## Formation energy, density and volume per atom of crystals that contain osmium

I calculated the formation energy, density and volume per atom of 8 crystals that contain osmium with r2SCAN in the unnamed code, and the table below lists the results. Unlike the other columns, the mean atomic mass is not computed but read off the formula.

```
crystal   structure  formation energy (eV/atom)  density (g/cm³)  mean atomic mass (u)  volume per atom (Å³)
OsRe3         Pm-3n                        0.20           21.087                   187                14.743
OsP2           Immm                       −0.08            9.229                    84                15.124
RuOsB4         Pmm2                       −0.28           10.225                    56                 9.055
Ru3OsB8        Amm2                       −0.30            8.909                    48                 9.008
ScOs2      P6_3/mmc                       −0.44           14.261                   142                16.512
TiOs      CsCl type                       −0.81           13.524                   119                14.618
SrZnOsO4       I4mm                       −1.50            7.490                    58                12.898
K2OsMoO6     P4/mmm                       −1.85            6.445                    46                11.862
```

As a rough rule, a higher mean atomic mass comes with a larger volume per atom in these crystals. One exception is OsRe3: its mean atomic mass is higher than that of OsP2 (187 u against 84 u), yet its volume per atom is smaller (14.743 Å³ against 15.124 Å³). I get the smallest volume per atom for Ru3OsB8 (9.008 Å³) and the largest volume per atom for ScOs2 (16.512 Å³).